This table covers 12 crystals of three elements and gives effective hole mass and minimum direct gap for each. The values come from vdW-DF-C09 calculations run in SIESTA. PBE was used for the relaxation that preceded these calculations.

```
crystal   structure  hole mass (mₑ)  minimum direct gap (eV)
ZrSi3O8         R3m             1.7                      4.6
YNbO4          Cmmm             2.2                      2.2
Hf3TiS8       P-4m2             0.3                      0.3
MgZn3O4        P3m1             0.8                      1.2
Ga5As3P2      I-4m2             0.1                      0.6
Mg3CdO4        C2/m             1.2                      2.5
AlGaO3           Cm             4.0                      3.0
NbBiO4        P-4m2             0.7                      0.9
Si3SnO8         R3m             2.0                      3.0
HfTiO4       Pmn2_1             2.0                      2.1
ZrHf3S8       P-4m2             0.4                      0.6
Si3GeO8         R3m             1.7                      4.6
```

Sort the rows by effective hole mass, and the minimum direct gap mostly rises along with it. YNbO4 breaks the tendency. With 2.2 mₑ, its effective hole mass is larger than the 1.7 mₑ of ZrSi3O8. Its minimum direct gap of 2.2 eV is smaller than the 4.6 eV of ZrSi3O8. A further exception: AlGaO3 has a larger effective hole mass than Si3GeO8 (4.0 mₑ vs. 1.7 mₑ), but its minimum direct gap is smaller (3.0 eV vs. 4.6 eV). The 9 crystals that contain oxygen have a mean effective hole mass of 1.8 mₑ. The others average 0.3 mₑ. The largest effective hole mass belongs to AlGaO3 (4.0 mₑ), and the smallest effective hole mass to Ga5As3P2 (0.1 mₑ).